# Computed band gap and volume per atom of selected crystals of space group Pnnm that contain arsenic

This table contains calculated values of band gap and volume per atom for 7 crystals of space group Pnnm that contain arsenic. All calculations were done in VASP using PBEsol.

```
crystal    band gap (eV)  volume per atom (Å³)
PtAs2              0.000                  18.5
Mg2AsO5            0.000                  13.2
CoAs2              0.000                  15.0
NiAs2              0.000                  16.0
Ca3In2As4          0.169                  25.1
FeAs2              0.222                  14.7
OsAs2              0.658                  16.9
```

The largest volume per atom in the table is that of Ca3In2As4, 25.1 Å³, and the smallest is that of Mg2AsO5, 13.2 Å³. The values show no clear connection between band gap and volume per atom.